Data set: Young's modulus, volume per atom and elastic constant C44 of crystals of two elements

We calculate the Young's modulus, volume per atom and elastic constant C44 of 6 crystals of two elements with rVV10, running the unnamed code, and collect the results in this table.

| crystal | Young's modulus (GPa) | volume per atom (Å³) | C44 (GPa) |
|---|---|---|---|
| Te2C (Pa-3) | 9 | 34.769 | 4 |
| InSe (P6_3mc) | 35 | 30.776 | 9 |
| AlSe (P6_3mc) | 43 | 25.721 | 8 |
| GaSe (P6_3mc) | 44 | 25.693 | 9 |
| ZrS2 (CdI2 type) | 61 | 23.073 | 10 |
| SiS2 (CdI2 type) | 73 | 18.655 | 10 |

The Young's modulus ranges from 9 GPa for Te2C to 73 GPa for SiS2. Sorting the crystals by Young's modulus gives exactly the reverse of their order by volume per atom, without exception. The series AlSe 43 GPa, GaSe 44 GPa, InSe 35 GPa replaces one element by the next one down its group, and the Young's modulus changes direction along the way.